Computed values for films that contain oxygen: density of states near the Fermi level and work function

These are my r2SCAN+D3(BJ)-ATM results from the unnamed code for 6 films that contain oxygen, listing the density of states near the Fermi level and work function of each.

| crystal | crystal structure | film | DOS within 0.2 eV of the Fermi level (states/eV per atom) | work function (eV) |
|---|---|---|---|---|
| IrO2(110) | Pa-3 | 8.6 Å | 0.645 | 5.268 |
| TiIrO4(100) | Cmmm | 9.5 Å | 0.522 | 5.985 |
| LaTiO3(100) | Pnma | 5.6 Å | 0.490 | 2.570 |
| VO2(110) | P4_2/mnm | 9.6 Å | 0.359 | 5.720 |
| Ti4O5(100) | I4/m | 6.6 Å | 0.332 | 2.182 |
| Ba6NO3F2(010) | C2/m | 17.6 Å | 0.259 | 2.336 |

- I get the highest density of states near the Fermi level for IrO2(110), 0.645 states/eV per atom, and the lowest density of states near the Fermi level for Ba6NO3F2(010), 0.259 states/eV per atom.
- In general, the density of states near the Fermi level and the work function go up together here. Where the density of states near the Fermi level is higher, the work function tends to be larger too.
- I'd point to IrO2(110) and TiIrO4(100) as one exception. The density of states near the Fermi level is 0.645 states/eV per atom for IrO2(110) and 0.522 states/eV per atom for TiIrO4(100), while the work function is 5.268 eV for IrO2(110) and 5.985 eV for TiIrO4(100), so the work function of IrO2(110) is smaller despite its higher density of states near the Fermi level.